Calculated band gaps of crystals that contain potassium

For 12 crystals that contain potassium, the band gaps were calculated with G0W0@PBE in VASP 6.6.1. The values are collected in the following table. Before these calculations, all structures were relaxed with PBE. Unlike the other columns, the mean atomic mass is obtained from the formula rather than from the calculations.

| crystal | structure | mean atomic mass (u) | band gap (eV) |
|---|---|---|---|
| KHfAsCl2 | P-6m2 | 72.7 | 1.72 |
| KBr | CsCl type | 59.5 | 6.28 |
| K3SI | R3 | 55.3 | 3.47 |
| K2BrCl | R-3m | 48.4 | 7.20 |
| KTiAsCl2 | P-6m2 | 46.6 | 1.08 |
| K3P | P6_3/mmc | 37.1 | 0.48 |
| K2NaCl3 | I4/mmm | 34.6 | 7.70 |
| KYF4 | R-3m | 34.0 | 10.40 |
| KCdCO3F | P-6m2 | 32.9 | 3.86 |
| KScO2 | R-3m | 29.0 | 5.84 |
| KNaO | half-Heusler | 26.0 | 3.06 |
| KCaCO3F | P-6m2 | 22.6 | 6.88 |

No clear trend connects the mean atomic mass with the band gap among these crystals.